The table lists the distance to the site's neighbours and maximum gap near the Fermi level of 9 point defects in crystals that contain oxygen, calculated with PBEsol in the unnamed code.

| crystal | crystal structure | defect | mean distance to neighbours (Å) | max. gap near the Fermi level (eV) |
|---|---|---|---|---|
| ZnO | zinc blende | Te-doped, cell of 32 atoms | 2.48 | 0.250 |
| Cu2O | Pn-3m | 12.5% N | 1.79 | 0.564 |
| AlAgO2 | R-3m | Pb-doped, cell of 28 atoms | 2.23 | 0.706 |
| KAgO | I4/mmm | Co-doped, cell of 36 atoms | 1.75 | 0.746 |
| LuVO4 | I4_1/a | 3.12% Se | 2.22 | 1.198 |
| LiNbO3 | R3c | 12.5% Cu | 2.40 | 1.506 |
| TiSi3O8 | P2/m | Yb-doped, cell of 48 atoms | 2.10 | 1.659 |
| Al4CO4 | Cmc2_1 | 6.25% S | 2.21 | 2.041 |
| SiO2 | rutile | 6.25% N, +1% biaxial strain in the (001) plane | 1.81 | 4.262 |

The maximum gap near the Fermi level and the distance to the site's neighbours show no clear relation in this table. Te-doped ZnO has the largest distance to the site's neighbours in the table at 2.48 Å, while Co-doped KAgO has the smallest at 1.75 Å.